## Calculated net spin moment per atom, density, volume per atom and degree of spin polarisation near the Fermi level of crystals of three elements

Calculated net spin moment per atom, density, volume per atom and degree of spin polarisation near the Fermi level are given for 7 crystals of three elements, using PBE as implemented in Quantum ESPRESSO. Compared with measurements, PBE usually gives slightly larger volumes and therefore slightly lower densities.

```json
[
  {"crystal": "Mn3Al3Rh2 (P-6m2)", "net moment per atom (μB)": 1.35, "density (g/cm³)": 6.112, "volume per atom (Å³)": 15.335, "degree of spin polarisation (%)": 15.5},
  {"crystal": "Mn2ZnAl (P4/mmm)", "net moment per atom (μB)": 1.32, "density (g/cm³)": 6.301, "volume per atom (Å³)": 13.325, "degree of spin polarisation (%)": 50.9},
  {"crystal": "FePtAs (P-62m)", "net moment per atom (μB)": 0.96, "density (g/cm³)": 12.007, "volume per atom (Å³)": 15.021, "degree of spin polarisation (%)": 68.1},
  {"crystal": "LaFeO3 (cubic perovskite)", "net moment per atom (μB)": 0.64, "density (g/cm³)": 6.926, "volume per atom (Å³)": 11.640, "degree of spin polarisation (%)": 52.2},
  {"crystal": "MnCrO4 (Cmmm)", "net moment per atom (μB)": 0.16, "density (g/cm³)": 4.979, "volume per atom (Å³)": 9.500, "degree of spin polarisation (%)": 77.3},
  {"crystal": "MnFePt2 (I-4m2)", "net moment per atom (μB)": 0.14, "density (g/cm³)": 14.458, "volume per atom (Å³)": 14.383, "degree of spin polarisation (%)": 52.5},
  {"crystal": "Cs2CuF6 (Fm-3m)", "net moment per atom (μB)": 0.11, "density (g/cm³)": 3.893, "volume per atom (Å³)": 21.014, "degree of spin polarisation (%)": 100.0}
]
```

Across these crystals, density does not follow volume per atom in any evident way. Density equals the mean atomic mass divided by the volume per atom. With mass in u and volume in Å³, multiplying by 1.6605 gives g/cm³. We find the smallest volume per atom for MnCrO4, 9.500 Å³, and the largest for Cs2CuF6, 21.014 Å³.